Calculated band gap and lattice parameter a for crystals of space group P3m1 that contain carbon

Here are 7 crystals of space group P3m1 that contain carbon. For each one the table gives the band gap and lattice parameter a. These are calculated values, from rSCAN runs in GPAW 26.7.0.

| crystal | band gap (eV) | a (Å) |
|---|---|---|
| Si5C | 0.000 | 3.5954 |
| In2CS | 0.000 | 3.8012 |
| SiPbC2 | 0.558 | 3.3907 |
| SiSnC2 | 1.387 | 3.3236 |
| Ga2CS | 1.519 | 3.4957 |
| Al2CS | 2.045 | 3.4344 |
| GeSiC2 | 2.068 | 3.1541 |

On the whole, a crystal with a larger band gap has a smaller lattice parameter a. This is a tendency, not a law. Ga2CS and SiPbC2 break the pattern. With 1.519 eV against 0.558 eV, Ga2CS has the larger band gap. Its lattice parameter a of 3.4957 Å is larger than the 3.3907 Å of SiPbC2.